In a series of SIESTA calculations with vdW-DF-C09, the band gaps were determined for 11 crystals that contain magnesium, and the table summarizes the outcome. All calculations start from crystal structures that had been relaxed beforehand with PBEsol. The mean atomic mass in the table is not a result of the calculations but follows directly from the chemical formula.

```
crystal,band gap (eV),mean atomic mass (u)
Mg3ZnO4 (R-3m),3.374,25.3
Mg2ZnO3 (C2/m),2.834,27.0
MgZn4Se4S (R3m),1.627,63.4
MgTi2NiO6 (R3),1.170,27.5
K2MgTiO4 (Pmm2),0.533,26.8
MgZn2CdO4 (R3m),0.481,41.4
MgZn8CdO10 (P3m1),0.318,41.0
BaMg2PbSb (Pmm2),0.000,103.0
MgPbSeC (R3m),0.000,80.6
BaMg2Sb2 (P4/nmm),0.000,85.9
MgCuO2 (P3m1),0.000,30.0
```

As a rule, though not without exceptions, the crystals with a larger band gap are those with a lower mean atomic mass. One pair that departs from this trend is MgZn4Se4S and MgCuO2. Although the band gap of MgZn4Se4S is larger (1.627 eV compared with 0.000 eV), its mean atomic mass of 63.4 u is higher than the 30.0 u found for MgCuO2. The 5 crystals that contain zinc have a mean band gap of 1.727 eV, while the remaining crystals average 0.284 eV. Whether every one of these crystals can be made is not something these calculations reveal, and some of them exist only on paper.